## Gap between filled and empty levels and substitution energy for a set of phosphorus-doped crystals that contain arsenic

The following table gathers 13 phosphorus-doped crystals that contain arsenic, together with their gap between filled and empty levels and substitution energy as calculated at the PBEsol level in VASP.

```
crystal      crystal structure                            defect  gap between filled and empty levels (eV)  substitution energy (eV)
MgGeAs2                  I-42d         P-doped, cell of 32 atoms                                     0.000                       1.2
As4Te3S3                     –  P-doped, sheet, cell of 20 atoms                                     0.000                       0.6
SbAsTe2S                   R3m         P-doped, cell of 35 atoms                                     0.000                       0.6
Ga3InAs4                   R3m         P-doped, cell of 48 atoms                                     0.000                      −0.1
GaIn2As3                 I-4m2         P-doped, cell of 30 atoms                                     0.026                       0.0
AlIn2As3                 I-4m2         P-doped, cell of 30 atoms                                     0.315                      −0.1
Sr3Ge2As4               P2_1/c         P-doped, cell of 36 atoms                                     0.688                       0.0
Zn2CuAs2O8                 P-1         P-doped, cell of 26 atoms                                     0.703                      −3.8
Al2Ga2SbAs3                 C2         P-doped, cell of 32 atoms                                     0.776                      −0.2
Al2Ga3As5                  R3m         P-doped, cell of 40 atoms                                     0.848                      −0.1
Ag3AsS3                    R3c         P-doped, cell of 28 atoms                                     0.869                       0.0
Al5GaAs6                  Pmm2         P-doped, cell of 24 atoms                                     1.308                      −0.2
LuAsO4                I4_1/amd         P-doped, cell of 48 atoms                                     3.845                      −4.0
```

On the whole, the gap between filled and empty levels falls as the substitution energy rises: where the substitution energy is higher, the gap between filled and empty levels is usually smaller. You can see an exception in P-doped Sr3Ge2As4 and P-doped Ga3InAs4: P-doped Sr3Ge2As4 has the higher substitution energy of the two, 0.0 eV compared with −0.1 eV, and still its gap between filled and empty levels (0.688 eV) is larger than that of P-doped Ga3InAs4 (0.000 eV). The defect energies are for neutral defects, with atoms exchanged with the pure elements.